Each row is one of 10 crystals of space group P-6m2. The columns give formation energy, density of states at the Fermi level and mean nearest-neighbour distance. Every value was calculated with PBE, using Quantum ESPRESSO.

| crystal | formation energy (eV/atom) | DOS at the Fermi level (states/eV per atom) | mean nearest-neighbour distance (Å) |
|---|---|---|---|
| Mn3Cu3Sn2 | 0.1166 | 0.827 | 2.64 |
| Fe3Cu3Sn2 | 0.0930 | 0.384 | 2.58 |
| V3Cu3Sn2 | 0.0698 | 0.791 | 2.57 |
| GaInNi2Cu2 | −0.0441 | 0.498 | 2.47 |
| Sc2Pb2P2C | −0.1472 | 0.361 | 2.41 |
| GaInCu2Pd2 | −0.2872 | 0.373 | 2.58 |
| Sc2Cd2P2C | −0.3113 | 0.094 | 2.42 |
| NbVN2 | −1.1197 | 0.305 | 2.13 |
| ZrHfCN | −1.2245 | 0.252 | 2.29 |
| LaAuO2 | −1.7084 | 0.289 | 2.40 |

The trend is positive. A higher density of states at the Fermi level usually comes with a higher formation energy. The trend fails for LaAuO2 and Sc2Cd2P2C. By density of states at the Fermi level, LaAuO2 is ahead: 0.289 states/eV per atom against 0.094 states/eV per atom. By formation energy, the result is lower for LaAuO2: −1.7084 eV/atom against −0.3113 eV/atom. No crystal here exceeds Mn3Cu3Sn2 in density of states at the Fermi level, at 0.827 states/eV per atom. None falls below Sc2Cd2P2C, at 0.094 states/eV per atom.